For 9 elemental crystals we calculated the mean nearest-neighbour distance, elastic constant C11 and elastic constant C12 with PBE in GPAW 26.7.0, and the results are in the table below.

```
crystal  structure  mean nearest-neighbour distance (Å)  C11 (GPa)  C12 (GPa)
Te          P3_121                               2.8840      30.23       7.04
Co             bcc                               2.4373     195.56     223.00
Sb            R-3m                               2.9423      88.17      22.75
S           P3_221                               2.0806       2.74       1.04
In          I4/mmm                               3.3373      34.75      34.55
Sc             bcc                               3.1811      54.50      53.16
Cd            R-3m                               3.0148      63.46      40.00
Ti             fcc                               2.9053     134.28      96.91
Ir             fcc                               2.7335     589.64     231.37
```

The elastic constant C11 ranges from 2.74 GPa for S up to 589.64 GPa for Ir. There is a rough trend that the elastic constant C12 is higher where the elastic constant C11 is higher. Sb and Sc go the other way. Although the elastic constant C11 of Sb (88.17 GPa) is higher than that of Sc (54.50 GPa), the elastic constant C12 of Sb (22.75 GPa) is lower than that of Sc (53.16 GPa).